Crystals of space group P-1 that contain chlorine: mean nearest-neighbour distance, lattice parameter c and lattice parameter b

This table covers 6 crystals of space group P-1 that contain chlorine. Their mean nearest-neighbour distance, lattice parameter c and lattice parameter b were calculated in GPAW at the PBE+D3(BJ) level.

```json
[
  {"crystal": "Re3S4Cl", "mean nearest-neighbour distance (Å)": 2.3777, "c (Å)": 8.574, "b (Å)": 6.3878},
  {"crystal": "ZrHfCl8", "mean nearest-neighbour distance (Å)": 2.3882, "c (Å)": 11.953, "b (Å)": 7.3731},
  {"crystal": "ZrTiCl8", "mean nearest-neighbour distance (Å)": 2.3248, "c (Å)": 11.716, "b (Å)": 7.2889},
  {"crystal": "SbI3Cl8", "mean nearest-neighbour distance (Å)": 2.4498, "c (Å)": 7.679, "b (Å)": 7.1079},
  {"crystal": "In4P3Cl3", "mean nearest-neighbour distance (Å)": 2.5411, "c (Å)": 8.706, "b (Å)": 6.7774},
  {"crystal": "SbI3Cl2F6", "mean nearest-neighbour distance (Å)": 2.0983, "c (Å)": 7.700, "b (Å)": 6.3332}
]
```

As the lattice parameter c rises, the lattice parameter b mostly rises too, though not in every case. Despite a lattice parameter c of 8.574 Å, larger than the 7.679 Å of SbI3Cl8, Re3S4Cl has a lattice parameter b of 6.3878 Å, which is smaller than the 7.1079 Å of SbI3Cl8.